This table gives calculated values of the minimum optical phonon frequency, maximum zone-centre phonon frequency without LO shift and isotopically pure lattice thermal conductivity at 300 K for 7 crystals that contain phosphorus. All calculations were carried out with PBEsol in the unnamed plane-wave code.

```
crystal               min. optical phonon at Γ (cm⁻¹)  max. phonon at Γ, no LO shift (cm⁻¹)  lattice thermal conductivity at 300 K, single isotopes (W/(m K))
Ga2InAs2P (P3m1)                                43.57                                346.44                                                             15.90
AlIn3As2P2 (R3m)                                37.90                                420.77                                                             18.17
AlIn5As3P3 (P3m1)                               30.85                                358.93                                                             19.35
Ga3SbP2 (P3m1)                                  48.29                                356.99                                                             21.58
ZnSnAsP (I2_12_12_1)                            68.26                                322.55                                                             22.32
Zn2PN3 (Cmc2_1)                                127.48                                971.99                                                             30.57
Al3AsP2 (P-4m2)                                 70.79                                461.73                                                             37.60
```

The isotopically pure lattice thermal conductivity at 300 K ranges from 15.90 W/(m K) for Ga2InAs2P to 37.60 W/(m K) for Al3AsP2. If the crystals are compared in pairs, the one with the higher minimum optical phonon frequency usually also has the higher isotopically pure lattice thermal conductivity at 300 K. Ga2InAs2P and AlIn5As3P3 go against this tendency. The minimum optical phonon frequency is higher for Ga2InAs2P (43.57 cm⁻¹) than for AlIn5As3P3 (30.85 cm⁻¹), whereas the isotopically pure lattice thermal conductivity at 300 K of Ga2InAs2P, 15.90 W/(m K), is lower than that of AlIn5As3P3, 19.35 W/(m K). The mean isotopically pure lattice thermal conductivity at 300 K is 17.81 W/(m K) among the 3 crystals that contain indium and 28.02 W/(m K) among the remainder.